Listed below are the defect formation energy and maximum shift of a host atom of 15 point defects in crystals that contain indium. All values were calculated at the SevenNet-l3i5 level, with SevenNet 0.13.0 used throughout.

```json
[
  {"crystal": "Al2In2AsP3", "crystal structure": "Pm", "defect": "Al vacancy (next to 1 As and 3 P), cell of 31 atoms", "defect formation energy (eV)": 2.4, "max. shift of a host atom (Å)": 2.14},
  {"crystal": "InN", "crystal structure": "rock salt", "defect": "In interstitial, cell of 33 atoms", "defect formation energy (eV)": 5.6, "max. shift of a host atom (Å)": 0.58},
  {"crystal": "Ac3In", "crystal structure": "P6_3/mmc", "defect": "Ac vacancy, cell of 23 atoms", "defect formation energy (eV)": 0.4, "max. shift of a host atom (Å)": 0.56},
  {"crystal": "InAg3", "crystal structure": "Cu3Au type", "defect": "In interstitial, cell of 33 atoms", "defect formation energy (eV)": 1.6, "max. shift of a host atom (Å)": 0.54},
  {"crystal": "Al5InN6", "crystal structure": "Cm", "defect": "N vacancy (site 5 of 6), cell of 35 atoms", "defect formation energy (eV)": 4.0, "max. shift of a host atom (Å)": 0.53},
  {"crystal": "ScInCu2O4", "crystal structure": "P-3m1", "defect": "Sc vacancy, cell of 31 atoms", "defect formation energy (eV)": 10.4, "max. shift of a host atom (Å)": 0.28},
  {"crystal": "InGaZnO4", "crystal structure": "R3m", "defect": "F interstitial, cell of 29 atoms", "defect formation energy (eV)": -0.1, "max. shift of a host atom (Å)": 0.25},
  {"crystal": "AlGa4InN6", "crystal structure": "P3m1", "defect": "In-on-Ga antisite (site 2 of 4), cell of 36 atoms", "defect formation energy (eV)": 1.3, "max. shift of a host atom (Å)": 0.20},
  {"crystal": "Ga3InO6", "crystal structure": "R3", "defect": "Ga vacancy (site 2 of 3), cell of 39 atoms", "defect formation energy (eV)": 8.4, "max. shift of a host atom (Å)": 0.20},
  {"crystal": "In7SbAs6", "crystal structure": "I-4m2", "defect": "As-on-In antisite (site 4 of 4), cell of 28 atoms", "defect formation energy (eV)": 1.2, "max. shift of a host atom (Å)": 0.18},
  {"crystal": "Ga2InAu2", "crystal structure": "P6_3/mmc", "defect": "Au-on-Ga antisite, cell of 30 atoms", "defect formation energy (eV)": 0.4, "max. shift of a host atom (Å)": 0.17},
  {"crystal": "Al2Ga3In2As7", "crystal structure": "Cm", "defect": "In-on-Al antisite (site 2 of 2), cell of 28 atoms", "defect formation energy (eV)": 0.5, "max. shift of a host atom (Å)": 0.17},
  {"crystal": "InAlN2", "crystal structure": "R-3m", "defect": "In vacancy, cell of 27 atoms", "defect formation energy (eV)": 2.3, "max. shift of a host atom (Å)": 0.15},
  {"crystal": "ScZr2InN4", "crystal structure": "R3m", "defect": "Zr vacancy (site 2 of 2), cell of 31 atoms", "defect formation energy (eV)": 3.2, "max. shift of a host atom (Å)": 0.12},
  {"crystal": "ScInN2", "crystal structure": "P3m1", "defect": "In-on-Sc antisite, cell of 36 atoms", "defect formation energy (eV)": 3.5, "max. shift of a host atom (Å)": 0.11}
]
```

The largest maximum shift of a host atom in the table is found for the Al vacancy in Al2In2AsP3 (2.14 Å), and the smallest for the In-on-Sc antisite in ScInN2 (0.11 Å). Within this table, the defect formation energy shows no recognisable trend with the maximum shift of a host atom. For the 3 entries that contain arsenic, the maximum shift of a host atom averages 0.83 Å. The remaining entries average 0.31 Å. The defects are treated as neutral, and their energies refer to atoms exchanged with the pure elements.